# Computed mean nearest-neighbour distance, density and formation energy across crystals that contain silver

Calculated with PET-OMAD-S in UPET 0.3.1, the mean nearest-neighbour distance, density and formation energy of 19 crystals that contain silver are collected in the table below. The mean atomic mass is not a calculated result. It follows directly from the formula. Calculations of this kind do not show whether all of these crystals can be made, and some exist only on paper.

```
crystal             mean atomic mass (u)  mean nearest-neighbour distance (Å)  density (g/cm³)  formation energy (eV/atom)
AgBiTe2 (P4/mmm)                   143.0                               3.0409            8.326                       -0.04
Ag9Au5 (P3m1)                      139.7                               2.8537           13.858                       -0.01
Y2AgAu (Heusler)                   120.7                               3.0822            8.889                       -0.61
Ag8Au (I4/mmm)                     117.8                               2.8624           11.760                       -0.02
Cu2AgAu (P4/mmm)                   108.0                               2.6705           12.734                        0.00
Ag3BiSe4 (C2/m)                    106.1                               2.6569            7.931                       -0.13
TaAlAgRu (F-43m)                   104.2                               2.7154           11.229                       -0.11
AgMo3 (Pm-3n)                       98.9                               2.5624           10.654                        0.37
InAgSe2 (I4/mcm)                    95.2                               2.7470            7.026                       -0.17
Hf4ZnAl6Ag (C2/m)                   87.4                               2.7301            8.606                       -0.42
AgSe3 (P4/mmm)                      86.2                               2.5760            6.561                        0.12
Ag5IBrCl3 (Imm2)                    85.3                               2.7347            6.407                       -0.37
GaCuAg (I4mm)                       80.4                               2.5916            9.294                       -0.03
TiAlAg2 (P4mm)                      72.6                               2.7797            7.488                       -0.17
Li4Ag2BiSb (P-4m2)                  71.8                               2.8531            6.529                       -0.42
InAgS2 (R-3m)                       71.7                               2.6627            6.218                       -0.39
AlCu2Ag (R3m)                       65.5                               2.5270            8.094                       -0.09
GaAgSnS4 (I-4)                      60.6                               2.3387            4.330                       -0.45
Ag3PS4 (I-42m)                      60.4                               2.2357            4.812                       -0.19
```

By and large, mean atomic mass increases along with mean nearest-neighbour distance across these crystals. Compare Li4Ag2BiSb with Ag3BiSe4. The mean nearest-neighbour distance of Li4Ag2BiSb is larger (2.8531 Å against 2.6569 Å), yet its mean atomic mass (71.8 u) is lower than that of Ag3BiSe4 (106.1 u). Of all entries, Y2AgAu has the largest mean nearest-neighbour distance at 3.0822 Å, while Ag3PS4 has the smallest at 2.2357 Å. For Ag3BiSe4 and InAgS2, mean nearest-neighbour distance is almost identical at 2.6569 Å and 2.6627 Å, whereas mean atomic mass differs clearly, at 106.1 u and 71.7 u.